### Results for sheets that contain selenium: electron affinity, ionisation energy and minimum direct gap

The electron affinity, ionisation energy and minimum direct gap of 9 sheets that contain selenium were computed in GPAW at the HSE06@PBE level and are listed here. Before these calculations, all structures had been relaxed with PBE+D3(BJ).

| crystal | form | electron affinity (eV) | ionisation energy (eV) | minimum direct gap (eV) |
|---|---|---|---|---|
| SnSe2 | 4 layers | 5.154 | 6.292 | 1.5 |
| HgSnSe2 | 4 layers | 4.731 | 5.778 | 1.4 |
| Sb2Se3 | 2 layers | 4.043 | 5.233 | 1.3 |
| Bi2TeSe2 | turned 180°, Se over Se | 4.509 | 5.975 | 1.6 |
| ReSeS | 2 layers | 3.727 | 5.541 | 1.9 |
| Ta2Se5 | single layer | 4.976 | 6.554 | 1.6 |
| Hf2Se3S | single layer | 4.691 | 6.090 | 1.5 |
| GaSe | parallel, Se over Ga | 3.645 | 5.871 | 2.3 |
| Bi4Te4SeS | single layer | 4.245 | 5.684 | 1.8 |

Where the ionisation energy is higher, the electron affinity is usually larger too. Compare Bi2TeSe2 with HgSnSe2: the ionisation energy is 5.975 eV against 5.778 eV, while the electron affinity is 4.509 eV against 4.731 eV, so Bi2TeSe2 has the smaller electron affinity despite the higher ionisation energy. At 6.554 eV, the ionisation energy of Ta2Se5 is the highest in the set, and at 5.233 eV, that of Sb2Se3 is the lowest.